The table lists 9 crystals of two elements with their formation energy, density of states near the Fermi level and mean nearest-neighbour distance. All values were calculated with optB88-vdW in CP2K 2026.2.

\begin{tabular}{lrrrr}
\hline
crystal & structure & formation energy (eV/atom) & DOS within 0.2 eV of the Fermi level (states/eV per atom) & mean nearest-neighbour distance (Å) \\
\hline
TiMo & R-3m & 0.130 & 1.231 & 2.67 \\
MgSc & CsCl type & -0.019 & 1.229 & 3.11 \\
Ir3W & P6\_3/mmc & -0.357 & 0.557 & 2.73 \\
Nb2Mo3 & I4/mmm & -0.083 & 0.546 & 2.78 \\
Nb2W3 & I4/mmm & -0.035 & 0.536 & 2.78 \\
NaPb & CsCl type & -0.184 & 0.456 & 3.35 \\
MoC & NiAs type & -0.119 & 0.369 & 2.19 \\
PdSi & Pnma & -0.398 & 0.287 & 2.46 \\
MgAu & CsCl type & -0.638 & 0.270 & 2.86 \\
\hline
\end{tabular}

Of all crystals here, TiMo has the highest formation energy. Its value is 0.130 eV/atom. The lowest formation energy belongs to MgAu, with -0.638 eV/atom. The formation energy and the density of states near the Fermi level tend to rise together. A higher formation energy usually comes with a higher density of states near the Fermi level. Compare Nb2W3 and Ir3W: formation energy -0.035 eV/atom and -0.357 eV/atom, density of states near the Fermi level 0.536 states/eV per atom and 0.557 states/eV per atom. Here the crystal with the higher formation energy has the lower density of states near the Fermi level, against the trend. Split the table in two. The 3 crystals that contain molybdenum have a mean formation energy of -0.024 eV/atom. The remaining ones average -0.272 eV/atom.